### Crystals of three elements, with calculated static permittivity and band gap

This table lists the static permittivity and band gap of 17 crystals of three elements. All values were calculated with PBE in Quantum ESPRESSO.

```
crystal           static relative permittivity  band gap (eV)
Al2AsP (P3m1)                            11.03          1.702
NaLi3F4 (Pm-3m)                          57.10          7.639
Al2SeS (Pmn2_1)                           9.27          1.773
Hf2N2O (Cmc2_1)                           7.03          3.365
Sr2H3I (P-3m1)                           12.43          2.095
MgZn3O4 (I-42m)                           9.01          1.315
Ga3AlN4 (P-43m)                          10.21          2.177
CaPdF6 (R-3)                              5.43          2.019
BaSrF4 (P4/mmm)                           8.59          6.448
Al2AsP (Pm)                              11.00          1.334
ScAlO3 (Pnma)                            20.77          4.620
ScInN2 (Pmmn)                            48.72          1.687
LiRhO2 (R-3m)                            31.39          1.327
SrMg2N2 (P-3m1)                          18.72          1.728
LiIO3 (P6_3)                              8.30          3.620
Mg3ZnTe4 (P-43m)                          8.94          1.800
LiNbO3 (R3c)                             37.06          3.522
```

In this table the static permittivity and the band gap show no clear relation. Of the crystals listed, NaLi3F4 has the highest static permittivity (57.10) and CaPdF6 the lowest (5.43). On average, the static permittivity is 33.46 for the 4 crystals that contain lithium, and 13.93 for the rest.

Measured band gaps are usually larger than those calculated with PBE.